## Calculated formation energy, transverse speed of sound, elastic constant C12 and longitudinal speed of sound of crystals of space group P-3m1

This table holds calculated formation energy, transverse speed of sound, elastic constant C12 and longitudinal speed of sound for 9 crystals of space group P-3m1. The method was PBE, run in VASP 6.6.1.

| crystal | formation energy (eV/atom) | transverse speed of sound (km/s) | C12 (GPa) | longitudinal speed of sound (km/s) |
|---|---|---|---|---|
| Ta2VC3 | −0.57 | 4.17 | 156.67 | 7.029 |
| Fe2Ni9Pt | −0.07 | 3.01 | 136.17 | 5.638 |
| NiPd | 0.08 | 2.22 | 140.94 | 4.847 |
| MgCd2Se2S | −0.72 | 2.44 | 41.11 | 4.421 |
| CeCuSnH | −0.46 | 2.49 | 57.82 | 4.293 |
| BaCd2P2 | −0.62 | 2.44 | 27.83 | 4.171 |
| Cd2PbSe3 | −0.51 | 1.85 | 39.16 | 3.498 |
| BaCd2Sb2 | −0.55 | 1.66 | 22.53 | 3.111 |
| CdPb2Te3 | −0.36 | 1.45 | 30.95 | 2.868 |

Crystals with a higher elastic constant C12 mostly have a higher longitudinal speed of sound as well. Check NiPd and Fe2Ni9Pt for yourself. NiPd has the higher elastic constant C12 (140.94 GPa, against 136.17 GPa for Fe2Ni9Pt), yet its longitudinal speed of sound (4.847 km/s) is lower than that of Fe2Ni9Pt (5.638 km/s). For Ta2VC3, the longitudinal speed of sound is 7.029 km/s. No other crystal here reaches that. At the other end stands CdPb2Te3, with 2.868 km/s.